## Calculated mean nearest-neighbour distance and Fermi velocity of crystals with the Heusler structure

Calculations with PBE in VASP were carried out for 10 crystals with the Heusler structure. The table gives the resulting mean nearest-neighbour distance and Fermi velocity. The column for mean atomic mass requires no calculation of the kind described above. It is determined by the formula.

| crystal | mean nearest-neighbour distance (Å) | mean Fermi velocity (×10⁵ m/s) | mean atomic mass (u) |
|---|---|---|---|
| TiBeCo2 | 2.417 | 3.18 | 43.7 |
| AlCo2W | 2.543 | 2.16 | 82.2 |
| MnRu2Ge | 2.598 | 2.91 | 82.4 |
| Ti2PtMo | 2.721 | 3.44 | 96.7 |
| Zr2HfAl | 3.004 | 2.51 | 97.0 |
| Zr2HfGa | 2.988 | 2.59 | 107.7 |
| MgAg2Au | 2.857 | 12.30 | 109.3 |
| Zr2HfIn | 3.067 | 2.28 | 118.9 |
| Ba2NdIn | 3.775 | 0.69 | 133.4 |
| LaMgHg2 | 3.224 | 7.15 | 141.1 |

The largest mean nearest-neighbour distance in the table belongs to Ba2NdIn, at 3.775 Å. The smallest belongs to TiBeCo2, at 2.417 Å. Crystals with a larger mean nearest-neighbour distance tend to have a higher mean atomic mass as well. Comparing Zr2HfAl with MgAg2Au gives a counterexample. The mean nearest-neighbour distance is larger for Zr2HfAl (3.004 Å against 2.857 Å), while the mean atomic mass is lower (97.0 u against 109.3 u). The mean nearest-neighbour distance is not monotonic in the series Zr2HfAl 3.004 Å, Zr2HfGa 2.988 Å, Zr2HfIn 3.067 Å, in which one element descends through its group.